The table below lists the volume per atom, maximum zone-centre phonon frequency without LO shift and formation energy of 13 crystals of space group R3m, calculated with PET-MAD-S 1.6 in UPET.

\begin{tabular}{lrrr}
\hline
crystal & volume per atom (Å³) & max. phonon at Γ, no LO shift (cm⁻¹) & formation energy (eV/atom) \\
\hline
LaCuSbCl & 37.182 & 301.7 & -0.78 \\
ZnHg3Te3Se & 32.205 & 211.4 & -0.32 \\
SnPb3Te2Se2 & 31.844 & 149.2 & -0.53 \\
Al2In2SbAs5 & 27.148 & 351.6 & -0.26 \\
AlGa4Sb3As2 & 26.577 & 361.2 & -0.30 \\
Al4SbAsP2 & 23.180 & 435.3 & -0.53 \\
Al5SbAsP3 & 22.619 & 458.4 & -0.57 \\
Ga3In2P5 & 22.396 & 380.5 & -0.43 \\
Al5As2P3 & 21.456 & 465.0 & -0.68 \\
SiGe & 21.396 & 462.1 & 0.01 \\
YScAl2N4 & 10.567 & 733.9 & -1.61 \\
YAlGa2N4 & 10.357 & 720.5 & -0.83 \\
AlBN2 & 8.165 & 1048.0 & -1.11 \\
\hline
\end{tabular}

At 37.182 Å³, the volume per atom of LaCuSbCl is the largest listed here. The smallest value, 8.165 Å³, is that of AlBN2. As a rule, though with some exceptions, the crystals with the higher maximum zone-centre phonon frequencies without LO shift have the smaller volumes per atom. Not every pair follows the pattern. For LaCuSbCl and SnPb3Te2Se2, the maximum zone-centre phonon frequencies without LO shift are 301.7 cm⁻¹ and 149.2 cm⁻¹, so LaCuSbCl has the higher maximum zone-centre phonon frequency without LO shift, yet the volumes per atom are 37.182 Å³ and 31.844 Å³, and the volume per atom of LaCuSbCl is the larger one. Among the 3 crystals that contain nitrogen, the volume per atom averages 9.696 Å³, while the others average 26.600 Å³.